# Calculated maximum shift of a host atom and defect formation energy of indium vacancies

This page collects calculated maximum shift of a host atom and defect formation energy for 11 indium vacancies. The calculations used PBEsol as implemented in the unnamed plane-wave code.

| crystal | crystal structure | defect | max. shift of a host atom (Å) | defect formation energy (eV) |
|---|---|---|---|---|
| GaInCu2O4 | Pmma | In vacancy, cell of 31 atoms | 0.131 | 5.62 |
| InSbSe3 | – | In vacancy, sheet, cell of 34 atoms | 0.511 | 3.62 |
| AlIn2SbP2 | Imm2 | In vacancy (next to 4 P), cell of 29 atoms | 0.351 | 3.58 |
| AlGaIn4As6 | Cm | In vacancy (site 2 of 2), cell of 35 atoms | 0.453 | 3.34 |
| InS | Pnnm | In vacancy, cell of 31 atoms | 0.479 | 3.23 |
| Zr2InC | P6_3/mmc | In vacancy, cell of 31 atoms | 0.027 | 2.75 |
| GaInTe2 | – | In vacancy, sheet, cell of 35 atoms | 0.510 | 2.49 |
| ScInCu | P6_3/mmc | In vacancy, cell of 35 atoms | 0.263 | 2.32 |
| In2Ag9Sn | Cmmm | In vacancy, cell of 23 atoms | 0.080 | 1.12 |
| In4BSb3As2 | R3m | In vacancy (next to 1 As and 3 Sb), cell of 29 atoms | 0.486 | 1.10 |
| In3Te4 | Fd-3m | In vacancy (4-fold site), cell of 27 atoms | 0.231 | 0.13 |

The maximum shift of a host atom and the defect formation energy show no clear relation in this table. Averaged over the 3 crystals that contain antimony, the maximum shift of a host atom is 0.449 Å. For the rest it is 0.272 Å. The maximum shift of a host atom is largest for the In vacancy in InSbSe3 and smallest for the In vacancy in Zr2InC, with values of 0.511 Å and 0.027 Å. Only neutral defects are considered. Their energies assume atoms are exchanged with the pure elements.